# Calculated effective electron mass, mean nearest-neighbour distance and effective hole mass of crystals that contain silicon

Below you will find 10 crystals that contain silicon. Their effective electron mass, mean nearest-neighbour distance and effective hole mass were computed with PBE+D3(BJ) in the unnamed code.

```json
[
  {"crystal": "LiSiH3O3 (Pna2_1)", "electron mass (mₑ)": 1.18, "mean nearest-neighbour distance (Å)": 1.3695, "hole mass (mₑ)": 2.900},
  {"crystal": "SiGeN2 (P3m1)", "electron mass (mₑ)": 0.51, "mean nearest-neighbour distance (Å)": 1.8241, "hole mass (mₑ)": 0.524},
  {"crystal": "GeSiC2 (P-6m2)", "electron mass (mₑ)": 0.40, "mean nearest-neighbour distance (Å)": 1.8262, "hole mass (mₑ)": 0.527},
  {"crystal": "SiS2 (P2_1/c)", "electron mass (mₑ)": 0.57, "mean nearest-neighbour distance (Å)": 2.1382, "hole mass (mₑ)": 1.388},
  {"crystal": "SiS2 (Ibam)", "electron mass (mₑ)": 0.91, "mean nearest-neighbour distance (Å)": 2.1417, "hole mass (mₑ)": 1.530},
  {"crystal": "Si2SeS3 (Cm)", "electron mass (mₑ)": 0.89, "mean nearest-neighbour distance (Å)": 2.1679, "hole mass (mₑ)": 1.563},
  {"crystal": "SiGeS4 (Pbcm)", "electron mass (mₑ)": 0.82, "mean nearest-neighbour distance (Å)": 2.1943, "hole mass (mₑ)": 1.591},
  {"crystal": "Ti3Si4SnS16 (I-4m2)", "electron mass (mₑ)": 0.59, "mean nearest-neighbour distance (Å)": 2.2226, "hole mass (mₑ)": 1.097},
  {"crystal": "TiSi4Sn3S16 (I-4m2)", "electron mass (mₑ)": 0.69, "mean nearest-neighbour distance (Å)": 2.2612, "hole mass (mₑ)": 1.071},
  {"crystal": "SiSeS (P3m1)", "electron mass (mₑ)": 0.32, "mean nearest-neighbour distance (Å)": 2.3720, "hole mass (mₑ)": 0.578}
]
```

Crystals with a larger effective electron mass tend to have a larger effective hole mass as well, though not in every case. The tendency does not hold for SiGeN2 and SiSeS. The effective electron mass of SiGeN2 is 0.51 mₑ and that of SiSeS is 0.32 mₑ, but the effective hole mass of SiGeN2 (0.524 mₑ) is smaller than that of SiSeS (0.578 mₑ). Likewise, SiS2 (Ibam) and SiGeS4 do not follow the pattern. Although the effective electron mass of SiS2 (Ibam) (0.91 mₑ) is larger than that of SiGeS4 (0.82 mₑ), the effective hole mass of SiS2 (Ibam) (1.530 mₑ) is smaller than that of SiGeS4 (1.591 mₑ). The largest effective electron mass in the table belongs to LiSiH3O3 (1.18 mₑ). The smallest effective electron mass belongs to SiSeS (0.32 mₑ).